Calculated density, mean nearest-neighbour distance and formation energy of crystals of space group Cmmm

For 14 crystals of space group Cmmm, the density, mean nearest-neighbour distance and formation energy were calculated with PET-MAD-S 1.6 using UPET, and the results are collected in the following table.

```
crystal  density (g/cm³)  mean nearest-neighbour distance (Å)  formation energy (eV/atom)
SrLa                4.42                               3.7770                        0.13
Sn3Se2S             5.69                               2.9546                       -0.41
Nb2WMo             11.46                               2.7870                       -0.04
Ta3W               17.25                               2.7837                       -0.03
Nb3Pd               9.28                               2.7736                       -0.14
W2Mo               16.17                               2.7384                       -0.01
Ti3TaW4            13.35                               2.7331                       -0.03
TiW5               16.75                               2.7246                       -0.08
Al5Cu               3.67                               2.7217                       -0.04
NbMoSi4             6.01                               2.6370                       -0.43
TaNb3C4             9.33                               2.2339                       -0.71
AgSbF4              4.85                               2.2255                       -1.90
AgAsF4              4.50                               2.0989                       -1.69
AgPF4               3.99                               1.9967                       -1.58
```

As a rule, though not without exceptions, the crystals whose formation energy is higher are also those whose mean nearest-neighbour distance is larger. A case that does not fit is that of Ti3TaW4 and Sn3Se2S. The formation energy is -0.03 eV/atom for Ti3TaW4 and -0.41 eV/atom for Sn3Se2S, and the mean nearest-neighbour distance is 2.7331 Å and 2.9546 Å, so the crystal with the higher formation energy here has the smaller mean nearest-neighbour distance. W2Mo also departs from the tendency. Its formation energy of -0.01 eV/atom is higher than the -0.04 eV/atom of Nb2WMo, yet its mean nearest-neighbour distance, 2.7384 Å, is smaller than that of Nb2WMo, which is 2.7870 Å. The values of mean nearest-neighbour distance span the interval between AgPF4, at 1.9967 Å, and SrLa, at 3.7770 Å. A clear trend appears in the series AgPF4 1.9967 Å, AgAsF4 2.0989 Å, AgSbF4 2.2255 Å. Here a single element moves down its group, and the mean nearest-neighbour distance becomes larger each time.